The volume per atom and density shown here were calculated for 15 crystals of space group R-3m that contain indium with VASP 6.6.1 at the PBE level. The mean atomic mass is not a calculated result. It follows from the chemical formula.

```
crystal     mean atomic mass (u)  volume per atom (Å³)  density (g/cm³)
MgIn3                      92.19                25.389             6.03
InCd2Ag4Pd                109.69                18.901             9.64
In5Bi                     130.51                33.065             6.55
GaIn4N5                    59.90                12.393             8.03
Sc2Al2InN5                 32.87                10.597             5.15
In6As                     109.12                34.295             5.28
Sc2Hf2InN5                 63.17                13.126             7.99
NaInBr4                    76.24                30.488             4.15
Ti2InFe4As                 63.61                12.927             8.17
Al4In                      44.55                18.863             3.92
LiInO2                     38.44                11.306             5.65
AlGa4In3N8                 47.65                10.872             7.28
NaInCl4                    46.60                25.041             3.09
InCu7O4                    51.97                14.554             5.93
NaInF4                     35.63                13.398             4.42
```

In6As has the largest volume per atom in the table (34.295 Å³), and Sc2Al2InN5 has the smallest volume per atom (10.597 Å³). Volume per atom and mean atomic mass mostly change together, with larger volumes per atom going along with higher mean atomic masses. Compare NaInCl4 and Ti2InFe4As. With 25.041 Å³, the volume per atom of NaInCl4 is larger than the 12.927 Å³ of Ti2InFe4As, yet its mean atomic mass, 46.60 u, is lower than 63.61 u. MgIn3 and NaInCl4 nearly match in volume per atom (25.389 Å³ and 25.041 Å³), whereas their mean atomic masses stand clearly apart at 92.19 u and 46.60 u. Averaged over the 4 crystals that contain nitrogen, the volume per atom is 11.747 Å³. For the remaining crystals it is 21.657 Å³.